**Notes on transverse speed of sound, Poisson's ratio and mean nearest-neighbour distance in crystals of space group Pmmn**

Calculated transverse speed of sound, Poisson's ratio and mean nearest-neighbour distance for 11 crystals of space group Pmmn (PBEsol, the unnamed code).

```
crystal	transverse speed of sound (km/s)	Poisson's ratio	mean nearest-neighbour distance (Å)
NaAgCl2	1.69	0.3601	2.73
VPdPt	2.83	0.3053	2.65
NiPtGe	2.00	0.3777	2.37
ZrNbC2	5.19	0.2131	2.25
ScZrN2	5.49	0.2028	2.24
Ta2O5	2.78	0.3748	1.91
Ag2GeO3	1.95	0.3822	1.91
Nb2O5	3.46	0.3503	1.86
Ag2SiO3	2.17	0.3795	1.83
V2O5	3.00	0.2734	1.69
RuC2	3.41	0.2938	1.69
```

Of all entries, ScZrN2 shows the highest transverse speed of sound (5.49 km/s) and NaAgCl2 the lowest (1.69 km/s). The Poisson's ratio broadly runs against the transverse speed of sound: a higher transverse speed of sound usually comes with a lower Poisson's ratio.

Compare Ag2SiO3 with NaAgCl2: Ag2SiO3 has the higher transverse speed of sound (2.17 km/s against 1.69 km/s) but the higher Poisson's ratio (0.3795 against 0.3601). Taking only the 3 crystals that contain silver gives a mean transverse speed of sound of 1.94 km/s. All other entries give 3.52 km/s. In the series V2O5 3.00 km/s, Nb2O5 3.46 km/s, Ta2O5 2.78 km/s, where a single element is exchanged down its group, the transverse speed of sound does not move consistently either way.